This table holds calculated values for 14 crystals of space group R-3m. It gives their mean nearest-neighbour distance, Young's modulus, elastic constant C11 and elastic constant C33. SevenNet-0 in SevenNet was used.

| crystal | mean nearest-neighbour distance (Å) | Young's modulus (GPa) | C11 (GPa) | C33 (GPa) |
|---|---|---|---|---|
| Ta8C5 | 2.20 | 252.5 | 398.32 | 402 |
| Sc3AlN4 | 2.19 | 275.8 | 368.42 | 397 |
| Hf6AlC7 | 2.29 | 345.3 | 437.70 | 389 |
| Fe2NiPt | 2.55 | 110.2 | 253.31 | 384 |
| Hf5CN4 | 2.26 | 275.9 | 403.30 | 373 |
| Ti4NbN5 | 2.13 | 311.8 | 435.61 | 364 |
| Ti3Mo2 | 2.71 | 85.4 | 209.12 | 233 |
| Al4NiAgRu2 | 2.51 | 101.5 | 226.31 | 183 |
| MgPbSe2 | 2.87 | 70.2 | 86.15 | 114 |
| InAg3O2 | 2.13 | 12.9 | 60.77 | 94 |
| CaPbS2 | 2.91 | 70.5 | 87.22 | 85 |
| YAgF4 | 2.31 | 55.9 | 124.73 | 75 |
| Cs2Sc2SO3 | 2.47 | 26.7 | 72.80 | 70 |
| NaCrTe2 | 2.90 | 42.0 | 56.86 | 55 |

The Young's modulus is highest for Hf6AlC7 (345.3 GPa) and lowest for InAg3O2 (12.9 GPa). Crystals with a higher Young's modulus mostly have a higher elastic constant C11.

One exception is Sc3AlN4. It has a higher Young's modulus than Ta8C5 (275.8 GPa against 252.5 GPa), but a lower elastic constant C11 (368.42 GPa against 398.32 GPa). The 3 crystals that contain carbon have a mean Young's modulus of 291.2 GPa. The others have a mean of 105.7 GPa.